Using optB86b-vdW as implemented in VASP, the Fermi velocity, formation energy and volume per atom of 6 crystals of space group P4mm were calculated. The results are shown below. The mean atomic mass is not a result of the calculations but follows directly from the formula.

| crystal | mean Fermi velocity (×10⁵ m/s) | formation energy (eV/atom) | volume per atom (Å³) | mean atomic mass (u) |
|---|---|---|---|---|
| Cu2AgPt | 8.053 | -0.02 | 13.9 | 107.51 |
| AlCu2Ag | 11.101 | -0.07 | 13.8 | 65.49 |
| NiCu2Ag | 5.045 | 0.10 | 12.8 | 73.41 |
| AlCoCuW | 3.528 | 0.03 | 12.7 | 83.33 |
| ZnCrFeNi | 1.686 | 0.25 | 12.4 | 57.98 |
| CrFeNiCu | 2.488 | 0.13 | 11.1 | 57.52 |

In general, the Fermi velocity tends to be lower where the formation energy is higher, though not in every case. For NiCu2Ag (formation energy 0.10 eV/atom, Fermi velocity 5.045 ×10⁵ m/s) and AlCoCuW (formation energy 0.03 eV/atom, Fermi velocity 3.528 ×10⁵ m/s), the tendency fails: the higher formation energy belongs to NiCu2Ag, yet its Fermi velocity is higher. The 3 crystals that contain nickel have a mean formation energy of 0.16 eV/atom, and the others one of -0.02 eV/atom. At 0.25 eV/atom, the formation energy of ZnCrFeNi is the highest listed here. The lowest value, -0.07 eV/atom, is that of AlCu2Ag.